Calculations with PBEsol in GPAW give the band gaps shown here. The set holds 19 crystals of space group Cm that contain selenium. All structures come from an earlier relaxation with PBE. One column is different. The mean atomic mass comes from the formula, not from the calculations.

```
crystal        mean atomic mass (u)  band gap (eV)
Zn3Be3Se2S4                    42.4          2.710
Zn2SeS                         60.4          1.394
Mg2Cd3Te4Se                    97.5          0.990
K2Na3Ag3Se4                    65.6          0.871
Cd4SeS3                        78.1          0.732
Al2GaInSe6                     71.2          0.713
AlGa2InSe6                     75.5          0.655
LuTa2BiSe8                    114.8          0.479
TaNbSe5                        95.5          0.472
Ge6SnTe6Se                     99.9          0.430
Ge2BiSbSe5                     96.8          0.339
Tl3Se2SN                      116.7          0.222
Ge2SnTe2Se                     99.7          0.203
GeSnSb4Se8                     93.6          0.161
Cd6SnTe6Se                    117.0          0.000
Hg2SeS                        128.1          0.000
CdHg3Te2SeS                   135.1          0.000
Ge2BiSbTe2Se3                 107.6          0.000
Zn3Hg2Te3Se2                  113.8          0.000
```

Look at band gap and mean atomic mass side by side. A larger band gap usually comes with a lower mean atomic mass. One exception is LuTa2BiSe8 compared with GeSnSb4Se8. The band gap of LuTa2BiSe8 is larger (0.479 eV against 0.161 eV). Its mean atomic mass, 114.8 u, is still higher than the 93.6 u of GeSnSb4Se8.